### Band gap, ionisation energy and electron affinity for films that contain germanium, as calculated

Calculations with r2SCAN in VASP give the band gap, ionisation energy and electron affinity for the 9 films that contain germanium in the table below.

| crystal | crystal structure | film | band gap (eV) | ionisation energy (eV) | electron affinity (eV) |
|---|---|---|---|---|---|
| LaTaSiGeO8(100) | I-4m2 | 6.9 Å | 3.4 | 7.4 | 4.00 |
| SrGeTeO6(11-20) | P312 | 10.2 Å | 2.3 | 7.1 | 4.77 |
| Sc2HfGeO7(010) | Cm | 13.2 Å | 4.4 | 6.9 | 2.50 |
| MgGeP2(010) | Pna2_1 | 12.2 Å | 1.7 | 5.7 | 4.02 |
| MgGeO2(001) | Pnma | 10.1 Å | 2.1 | 5.6 | 3.53 |
| Cu2GeS3(010) | Cc | 11.2 Å | 0.7 | 5.2 | 4.43 |
| GeSnTeSe(11-20) | R3m | 8.4 Å | 1.0 | 5.0 | 4.00 |
| SiGe3(010) | Imm2 | 6.5 Å, H-capped | 1.1 | 4.6 | 3.52 |
| CaGaGeH(11-20) | P3m1 | 10.4 Å | 0.7 | 4.3 | 3.60 |

As a rule of thumb, a larger band gap goes with a higher ionisation energy in this table, with some exceptions. SiGe3(010) and Cu2GeS3(010) go against the tendency. Although the band gap of SiGe3(010) is larger (1.1 eV versus 0.7 eV), its ionisation energy is lower than that of Cu2GeS3(010) (4.6 eV versus 5.2 eV). Of the crystals in the table, 4 contain oxygen. Their mean ionisation energy is 6.8 eV, while that of the others is 5.0 eV. Of all the crystals in the table, LaTaSiGeO8(100) has the highest ionisation energy, 7.4 eV, and CaGaGeH(11-20) the lowest, 4.3 eV.